With PBEsol+U in VASP 6.6.1, the mean nearest-neighbour distance, net spin moment per atom and density were calculated for 17 crystals that contain oxygen. The table collects the results. No calculation is needed for the mean atomic mass, which follows from the formula alone.

| crystal | structure | mean nearest-neighbour distance (Å) | mean atomic mass (u) | net moment per atom (μB) | density (g/cm³) |
|---|---|---|---|---|---|
| MnCO3 | R-3c | 1.47 | 23 | 1.00 | 3.73 |
| Be3CoO4 | I-42m | 1.70 | 19 | 0.38 | 3.92 |
| SrTi3O6 | P4/mmm | 2.09 | 33 | 0.20 | 4.62 |
| AlFeO3 | R32 | 1.90 | 26 | 0.00 | 4.71 |
| MnO | R-3m | 2.22 | 35 | 0.00 | 5.42 |
| MnAlCdAgO4 | I-4 | 1.93 | 46 | 0.63 | 5.58 |
| MnGeO3 | R3c | 1.93 | 35 | 1.00 | 5.76 |
| VSnO4 | Cmmm | 1.95 | 39 | 0.17 | 5.85 |
| BaMnO3 | P6_3/mmc | 2.10 | 48 | 0.60 | 5.89 |
| NaGdO2 | I4_1/amd | 2.32 | 53 | 1.75 | 6.25 |
| LuTiAl2O6 | P4/mmm | 1.96 | 37 | 0.10 | 6.50 |
| NiO | rock salt | 2.06 | 37 | 1.00 | 7.09 |
| NiO | R-3m | 2.05 | 37 | 0.00 | 7.18 |
| CeCu2BiSe2O2 | P4mm | 2.40 | 83 | 0.11 | 8.25 |
| NdCu2BiSe2O2 | P4mm | 2.39 | 84 | 0.38 | 8.26 |
| BiFeO3 | R3c | 2.03 | 63 | 0.00 | 8.56 |
| CrPbO3 | cubic perovskite | 2.08 | 61 | 0.40 | 8.95 |

Knowing the net spin moment per atom of a crystal here says little about its density.